## Crystals of space group R3m: calculated minimum direct gaps

Calculated values of the minimum direct gaps are reported for 7 crystals of space group R3m. VASP was used throughout, with r2SCAN as the method. The atomic positions and cell parameters had been optimized with rev-vdW-DF2 before these calculations were performed. The mean atomic mass in the table is not a result of the calculations but follows directly from the chemical formula.

| crystal | mean atomic mass (u) | minimum direct gap (eV) |
|---|---|---|
| GeSb2Te4 | 118.1 | 0.2 |
| GeBi2Te4 | 143.0 | 0.4 |
| HgSnS2 | 95.9 | 0.7 |
| CdSnS2 | 73.8 | 1.0 |
| MoTe2 | 117.0 | 1.2 |
| ZnSnS2 | 62.1 | 1.5 |
| GaInAsCl | 73.7 | 1.5 |

In most cases, the minimum direct gap is smaller where the mean atomic mass is higher. Contrary to this tendency, GeBi2Te4 has a higher mean atomic mass than GeSb2Te4 (143.0 u against 118.1 u), while its minimum direct gap is larger (0.4 eV against 0.2 eV). Although GeSb2Te4 and MoTe2 have nearly equal values of the mean atomic mass, 118.1 u and 117.0 u, the minimum direct gap is 0.2 eV for GeSb2Te4 and 1.2 eV for MoTe2. In the series ZnSnS2 1.5 eV, CdSnS2 1.0 eV, HgSnS2 0.7 eV, only one element changes, moving down a group of the periodic table, and the minimum direct gap decreases at each step. When the crystals are grouped, the 3 that contain tellurium show a mean minimum direct gap of 0.6 eV, while the remainder show 1.2 eV.